The work function and density of states near the Fermi level of 6 films with (100) faces that contain molybdenum are listed in the table below. All values were calculated with PBE in GPAW 26.7.0. The calculations were carried out on structures that had already been relaxed with LDA.

| crystal | crystal structure | film | work function (eV) | DOS within 0.2 eV of the Fermi level (states/eV per atom) |
|---|---|---|---|---|
| WMo(100) | Cmmm | 10.9 Å | 4.028 | 0.872 |
| Ti3MoN2(100) | Imm2 | 4.1 Å | 3.408 | 0.792 |
| W3Mo2(100) | C2/m | 6.4 Å | 4.334 | 0.975 |
| Nb2W3Mo2(100) | C2/m | 9.9 Å | 3.840 | 0.761 |
| WMoSi4(100) | Cmmm | 11.2 Å | 4.224 | 0.406 |
| Al6CuIrMo(100) | I4mm | 4.0 Å | 4.141 | 0.593 |

No clear relation between density of states near the Fermi level and work function is apparent in this table. The largest work function in the table is found for W3Mo2(100) (4.334 eV), and the smallest work function for Ti3MoN2(100) (3.408 eV).